Bulk modulus and volume per atom of crystals that contain niobium

We calculate the bulk modulus and volume per atom of 8 crystals that contain niobium. We use PBEsol and run the calculations in the unnamed code. The table below shows the results.

```json
[
  {"crystal": "TaNb2WC4 (P4/mmm)", "bulk modulus (GPa)": 343.86, "volume per atom (Å³)": 10.782},
  {"crystal": "NbO2 (Pa-3)", "bulk modulus (GPa)": 270.57, "volume per atom (Å³)": 10.606},
  {"crystal": "Ti2TaNbC4 (P4/mmm)", "bulk modulus (GPa)": 302.44, "volume per atom (Å³)": 10.482},
  {"crystal": "Ta2NbC3 (P-62c)", "bulk modulus (GPa)": 269.90, "volume per atom (Å³)": 11.905},
  {"crystal": "ZrNbN2 (P4/nmm)", "bulk modulus (GPa)": 293.32, "volume per atom (Å³)": 11.150},
  {"crystal": "TaNb2 (I4/mmm)", "bulk modulus (GPa)": 190.85, "volume per atom (Å³)": 17.557},
  {"crystal": "NbMo3 (P4/mmm)", "bulk modulus (GPa)": 256.59, "volume per atom (Å³)": 15.793},
  {"crystal": "NbC (WC type)", "bulk modulus (GPa)": 287.21, "volume per atom (Å³)": 11.349}
]
```

The bulk modulus and the volume per atom tend to move in opposite directions. A higher bulk modulus usually goes with a smaller volume per atom. An exception is ZrNbN2 against NbO2. Its bulk modulus is higher (293.32 GPa against 270.57 GPa), yet its volume per atom is larger (11.150 Å³ against 10.606 Å³).

The mean volume per atom is 11.130 Å³ for the 4 crystals that contain carbon and 13.776 Å³ for all others. At the top of the volume per atom scale stands TaNb2, with 17.557 Å³. At the bottom stands Ti2TaNbC4, with 10.482 Å³.